Crystals of space group P-62m that contain ruthenium, calculated lattice parameter a and formation energy

Below are lattice parameter a and formation energy of 13 crystals of space group P-62m that contain ruthenium. All values were calculated with PET-OMat-S in UPET 0.3.1.

```
crystal      a (Å)  formation energy (eV/atom)
NiRu2         4.62                       0.115
CoRu2         4.60                       0.104
PtRu2         4.77                       0.055
AlRu5         4.70                      -0.074
RuWSi         6.19                      -0.237
NiRuSi        6.59                      -0.357
RuMoP         6.05                      -0.489
Sc3Al3Ga2Ru   6.71                      -0.649
ScRuGe        6.99                      -0.758
ZrRuAs        6.61                      -0.844
HfRuSi        6.66                      -0.928
ZrRuP         6.47                      -1.125
ScRuP         6.57                      -1.182
```

ScRuGe has the largest lattice parameter a at 6.99 Å. CoRu2 has the smallest lattice parameter a at 4.60 Å. Lattice parameter a tends to be smaller where formation energy is higher.

Sc3Al3Ga2Ru and ZrRuP go against this: Sc3Al3Ga2Ru has the higher formation energy (-0.649 eV/atom against -1.125 eV/atom) but the larger lattice parameter a (6.71 Å against 6.47 Å). Likewise, ScRuGe has a higher formation energy than ScRuP (-0.758 eV/atom vs. -1.182 eV/atom) but a larger lattice parameter a (6.99 Å vs. 6.57 Å).